Estimated Vickers hardness, elastic constant C11 and density of crystals of space group R3m

Each row gives one of 14 crystals of space group R3m. The columns hold the estimated Vickers hardness, elastic constant C11 and density, as calculated with PET-OMat-S in UPET. Calculations of this kind do not show whether all of these crystals can be made. Some exist only on paper.

```
crystal	estimated Vickers hardness (GPa)	C11 (GPa)	density (g/cm³)
Si6SnC7	23	402.0	3.907
GaBN2	18	343.8	5.122
Al2GaB2N5	17	335.9	3.969
Si7Ge3	9	160.5	3.234
Ga5As2P3	7	133.3	4.464
Ga2AsP	6	128.9	4.567
AlGa6As4P3	6	128.5	4.422
Al4As2PN	5	113.4	3.247
AlBSb2	6	102.4	4.835
AlGa4Sb2As3	5	97.3	4.881
Al3Ga2Sb3As2	5	96.9	4.436
GaIn6As6P	4	89.8	5.175
Ga6InSb4As3	4	83.5	5.226
AlGaIn2Sb4	3	74.3	5.073
```

The highest elastic constant C11 here is 402.0 GPa, for Si6SnC7. The lowest is 74.3 GPa, for AlGaIn2Sb4. In this table, the elastic constant C11 tends to be higher where the estimated Vickers hardness is higher. AlBSb2 and Al4As2PN do not fit the tendency. The estimated Vickers hardness is 6 GPa for AlBSb2 and 5 GPa for Al4As2PN. The elastic constant C11 is 102.4 GPa for AlBSb2 and 113.4 GPa for Al4As2PN, so the elastic constant C11 of AlBSb2 is lower. The 3 crystals that contain nitrogen have a mean elastic constant C11 of 264.4 GPa. The others have a mean of 136.1 GPa.